Calculated volume per atom, formation energy and density for crystals that contain hafnium

Calculated here with SevenNet-0 in SevenNet: volume per atom, formation energy and density of 12 crystals that contain hafnium, one row per crystal. Unlike the other columns, the mean atomic mass was not obtained from the calculations. It follows from the formula.

| crystal | structure | volume per atom (Å³) | mean atomic mass (u) | formation energy (eV/atom) | density (g/cm³) |
|---|---|---|---|---|---|
| ZrHfO4 | P-4m2 | 11.49 | 55.62 | −3.434 | 8.04 |
| Sr3Hf2TiO9 | P-3m1 | 13.53 | 54.11 | −3.322 | 6.64 |
| KLaHf2O6 | Imm2 | 13.86 | 63.10 | −3.318 | 7.56 |
| ZrHf2TiO8 | R3m | 10.65 | 52.01 | −3.288 | 8.11 |
| Hf2TiSiO8 | I-4m2 | 11.65 | 46.74 | −3.220 | 6.66 |
| ZrHfNb2O8 | C222 | 13.96 | 48.63 | −2.917 | 5.79 |
| Zr2Hf2SiGe3O16 | P-4m2 | 11.82 | 43.39 | −2.718 | 6.09 |
| HfSnO4 | P-42_1m | 12.70 | 60.20 | −2.611 | 7.87 |
| ZrHfPb2O6 | I4mm | 14.88 | 78.01 | −2.531 | 8.70 |
| HfZn4SiO8 | I-4 | 12.96 | 42.58 | −2.100 | 5.45 |
| HfTi4N5 | Immm | 10.08 | 44.00 | −1.795 | 7.25 |
| ZrHf2C3 | P-3m1 | 12.77 | 80.71 | −0.955 | 10.49 |

- Set side by side, mean atomic mass and density mostly move in the same direction, a higher mean atomic mass going with a higher density.
- Compared with ZrHf2TiO8, KLaHf2O6 has a higher mean atomic mass, 63.10 u against 52.01 u, and nevertheless a lower density, 7.56 g/cm³ against 8.11 g/cm³.
- Volume per atom explains it. At 13.86 Å³ for KLaHf2O6 against 10.65 Å³ for ZrHf2TiO8, the extra room outweighs the heavier atoms of KLaHf2O6, leaving it less dense.
- A further pair goes against the trend as well. Compared with HfTi4N5, Sr3Hf2TiO9 has the higher mean atomic mass, 54.11 u against 44.00 u, but its density, at 6.64 g/cm³, is lower than the 7.25 g/cm³ of HfTi4N5.
- For Sr3Hf2TiO9 the atoms weigh more on average, yet the density is lower than for HfTi4N5. They take up more room: 13.53 Å³ per atom against 10.08 Å³.
- The 3 crystals that contain silicon have a mean density of 6.07 g/cm³, against 7.83 g/cm³ for the rest.

Calculations of this type leave open whether all these crystals can be made, and a number of them exist only on paper.